# Density, formation energy and volume per atom for a set of crystals that contain hafnium

Calculated density, formation energy and volume per atom are given for 11 crystals that contain hafnium. The calculations used r2SCAN+D3(BJ) and were run in GPAW. Mean atomic masses in the table are derived from the formulae, not from the calculations.

| crystal | structure | mean atomic mass (u) | density (g/cm³) | formation energy (eV/atom) | volume per atom (Å³) |
|---|---|---|---|---|---|
| Hf2NbTe6 | P-31m | 135 | 7.76 | −0.7976 | 28.9 |
| Hf2VTe2S4 | C2/m | 88 | 5.85 | −1.2944 | 24.9 |
| HfMoS4 | P-6m2 | 67 | 5.60 | −1.2802 | 19.9 |
| Hf2TeSeS2 | Cm | 105 | 6.77 | −1.5714 | 25.7 |
| HfSn3Se8 | P-3m1 | 97 | 6.19 | −0.6804 | 26.1 |
| HfSeS | P-3m1 | 97 | 6.78 | −1.7278 | 23.6 |
| HfSnTe3S | Pm | 119 | 6.46 | −0.7209 | 30.5 |
| ZrHfS4 | C2/m | 66 | 4.90 | −1.8987 | 22.5 |
| ZrHf3S8 | P-3m1 | 74 | 5.46 | −1.9006 | 22.4 |
| HfPt3Te4Se4 | P3m1 | 133 | 8.93 | −0.5684 | 24.6 |
| HfTeSe | P3m1 | 128 | 7.65 | −1.2704 | 27.9 |

The highest density in the table belongs to HfPt3Te4Se4 (8.93 g/cm³), the lowest to ZrHfS4 (4.90 g/cm³). Crystals with a higher density tend to have a higher mean atomic mass as well, though not in every case. HfSeS and HfSnTe3S do not follow this tendency. HfSeS has the higher density (6.78 g/cm³ against 6.46 g/cm³), but its mean atomic mass (97 u) is lower than that of HfSnTe3S (119 u). Density is mean atomic mass over volume per atom. The mean atomic mass of HfSnTe3S is higher than that of HfSeS, but the volume per atom is larger, 30.5 Å³ against 23.6 Å³, and this makes HfSnTe3S the less dense crystal. A mean density of 5.97 g/cm³ is found for the 7 crystals that contain sulfur, and one of 7.63 g/cm³ for the rest.